The values of band gap, electron affinity and ionisation energy below were calculated, not measured. They cover 9 films that contain oxygen and were obtained with vdW-DF2 in SIESTA 5.4.2. Structure relaxation was done separately, with PBEsol.

```
crystal           crystal structure    film  band gap (eV)  electron affinity (eV)  ionisation energy (eV)
CaCdS2O8(010)                  Amm2  10.4 Å           3.58                     4.2                    7.80
Mg5ZnO6(100)                   C2/m  19.0 Å           3.50                     1.7                    5.23
KIO3(010)                    P2_1/m  12.7 Å           3.37                     2.9                    6.32
MgGeO3(001)                    C2/c  10.2 Å           2.39                     4.1                    6.48
Sc2O3(0001)                    R-3c   4.7 Å           2.33                     1.7                    4.08
Pb2O3(010)                     Cmcm   5.5 Å           1.61                     3.9                    5.55
CdSnO3(0001)                    R-3  20.0 Å           1.34                     5.3                    6.61
ZnCd2HgO4(11-20)               P3m1   5.2 Å           0.94                     4.8                    5.75
In2O3(001)                     C2/m  19.8 Å           0.68                     6.1                    6.75
```

Where the electron affinity is larger, the ionisation energy is usually higher too. The tendency does not hold for CdSnO3(0001) and CaCdS2O8(010). CdSnO3(0001) has a larger electron affinity (5.3 eV vs. 4.2 eV). Its ionisation energy is nonetheless lower (6.61 eV vs. 7.80 eV). A further exception is ZnCd2HgO4(11-20) compared with MgGeO3(001). The electron affinity of ZnCd2HgO4(11-20) is larger: 4.8 eV versus 4.1 eV. Its ionisation energy is still lower: 5.75 eV versus 6.48 eV. CaCdS2O8(010) has the highest ionisation energy in the table, at 7.80 eV. Sc2O3(0001) has the lowest, at 4.08 eV. Averaged over the 3 crystals that contain cadmium, the ionisation energy is 6.72 eV. The remaining crystals give 5.74 eV.